The values of bulk modulus and cohesive energy below were calculated, not measured. They cover 8 elemental crystals and were obtained with LDA in the unnamed plane-wave code.

```
crystal  structure  bulk modulus (GPa)  cohesive energy (eV/atom)
Mg            R-3m                  40                        1.8
Ga            Cmcm                  58                        3.4
Bi            Pmma                  54                        3.5
As            Cmce                  36                        3.9
Ge            Fmmm                  80                        4.4
Sc          P6_222                  56                        4.8
Ti             bcc                 120                        6.4
Hf           Im-3m                 115                        7.4
```

Where the cohesive energy is higher, the bulk modulus is usually higher too. As and Ga go against the tendency. The cohesive energy is higher for As, at 3.9 eV/atom against 3.4 eV/atom. Its bulk modulus is still lower, at 36 GPa against 58 GPa.